Below are 15 crystals of space group R3m that contain selenium. Their transverse speed of sound, bulk modulus and density were computed at the PET-OMat-S level with UPET.

```
crystal	transverse speed of sound (km/s)	bulk modulus (GPa)	density (g/cm³)
Mg5Se4S	2.29	46	3.0
Zn2TeSe	2.09	48	5.3
Cd4Te2SeS	1.65	40	5.3
Cd7Te5Se2	1.59	37	5.4
Cd5Se4S	1.73	46	5.2
CuGeAsSe	2.25	60	5.3
NbCu3Se3S	2.12	36	5.1
ZnAl4As4Se	3.11	64	3.9
Hg5Te4Se	1.38	33	7.4
Cd2TeSe	1.60	39	5.4
Hg2TeSe	1.38	36	7.4
GeSe	2.02	35	5.3
AlHgSbSe	1.87	42	5.8
Mg3ZnSe3S	2.37	49	3.4
Mg4SnTeSe4	2.66	54	4.7
```

The highest bulk modulus in the table belongs to ZnAl4As4Se, at 64 GPa. The lowest belongs to Hg5Te4Se, at 33 GPa. The transverse speed of sound and the bulk modulus go roughly hand in hand here. A higher transverse speed of sound generally comes with a higher bulk modulus. NbCu3Se3S and Cd5Se4S run against this tendency. Although NbCu3Se3S has the higher transverse speed of sound (2.12 km/s, compared with 1.73 km/s for Cd5Se4S), its bulk modulus of 36 GPa is lower than the 46 GPa of Cd5Se4S.